Calculated bulk modulus, elastic constant C33, Poisson's ratio and formation energy for crystals of three elements

Calculated here with PET-MAD-S 1.6 in UPET: bulk modulus, elastic constant C33, Poisson's ratio and formation energy of 7 crystals of three elements, one row per crystal.

```
crystal          bulk modulus (GPa)  C33 (GPa)  Poisson's ratio  formation energy (eV/atom)
Ga2AsP (P3m1)                 70.64      159.0           0.2386                      -0.472
Rb2ClF (P4/mmm)               20.34       48.8           0.2487                      -2.466
Al6P5N (P31m)                 96.16      203.8           0.2558                      -0.783
WSiAs (P4/nmm)               168.71      341.8           0.2883                      -0.075
Al2CuRh (P3m1)               123.36      264.9           0.2945                      -0.230
TiAl2Pt (P3m1)               126.32      293.6           0.3097                      -0.438
BaHgF4 (R-3m)                 71.51      104.5           0.4377                      -2.884
```

Set side by side, formation energy and elastic constant C33 mostly move in the same direction, a higher formation energy going with a higher elastic constant C33. An exception is Ga2AsP against Al6P5N. Its formation energy is higher (-0.472 eV/atom against -0.783 eV/atom), yet its elastic constant C33 is lower (159.0 GPa against 203.8 GPa). At the top of the range sits WSiAs, with a formation energy of -0.075 eV/atom. BaHgF4 is at the bottom with -2.884 eV/atom. Mean formation energy: -0.484 eV/atom for the 3 crystals that contain aluminium, -1.474 eV/atom for all others.